## Density of states near the Fermi level and degree of spin polarisation near the Fermi level of crystals of space group P-6m2

Using the unnamed code, the density of states near the Fermi level and degree of spin polarisation near the Fermi level of the 9 crystals of space group P-6m2 collected in this table were computed with r2SCAN. No calculation is involved in the mean atomic mass, which follows from the composition given by the formula.

\begin{tabular}{lrrr}
\hline
crystal & mean atomic mass (u) & DOS within 0.2 eV of the Fermi level (states/eV per atom) & degree of spin polarisation (\%) \\
\hline
TiTaCN & 63.7 & 0.490 & 1 \\
Cr3Fe3Sn2 & 70.1 & 0.452 & 2 \\
Ca3VAs2C & 47.6 & 0.506 & 22 \\
Co2Pt2GePb & 131.3 & 0.464 & 28 \\
Ti3CrN4 & 31.5 & 0.445 & 32 \\
Mn3Fe3Sn2 & 71.2 & 0.571 & 32 \\
In3Ni4Au & 97.0 & 0.607 & 36 \\
EuAlGe & 83.9 & 0.919 & 58 \\
Co3Ge2 & 64.4 & 0.968 & 58 \\
\hline
\end{tabular}

Crystals with a higher density of states near the Fermi level tend to have a higher degree of spin polarisation near the Fermi level as well. This does not hold for TiTaCN compared with Ti3CrN4. With a higher density of states near the Fermi level, 0.490 states/eV per atom versus 0.445 states/eV per atom, TiTaCN nonetheless has a lower degree of spin polarisation near the Fermi level, 1 % versus 32 %. A similar density of states near the Fermi level does not guarantee a similar degree of spin polarisation near the Fermi level: Cr3Fe3Sn2 and Ti3CrN4 have 0.452 states/eV per atom and 0.445 states/eV per atom, respectively, but 2 % and 32 %.